## Crystals of four elements: calculated band gap and volume per atom

For 9 crystals of four elements, we calculated the band gap and volume per atom with r2SCAN+D3(BJ)-ATM, using the unnamed plane-wave code, and collect the results in the following table.

| crystal | band gap (eV) | volume per atom (Å³) |
|---|---|---|
| AlGaAg2O4 (R-3m) | 1.47 | 11.40 |
| Y2TaNbO8 (P1) | 3.20 | 11.82 |
| Al2Ga2InP5 (Imm2) | 1.72 | 21.18 |
| ZnGaSbS (R3m) | 0.24 | 24.12 |
| ZnGaAsS (R3m) | 1.55 | 21.03 |
| In2CuSnO6 (P-6m2) | 0.00 | 12.41 |
| CsKNb2O6 (R3m) | 3.17 | 13.98 |
| NbIrRu2O8 (Imm2) | 0.00 | 10.83 |
| W2MoSi4Ge2 (C2) | 0.00 | 13.76 |

For these crystals, the volume per atom and the band gap appear to vary independently of each other. Although the volume per atom of CsKNb2O6 (13.98 Å³) is close to that of W2MoSi4Ge2 (13.76 Å³), the two differ clearly in band gap, with 3.17 eV and 0.00 eV. Averaged over the 3 crystals that contain niobium, the band gap is 2.12 eV. For the others, the mean is 0.83 eV.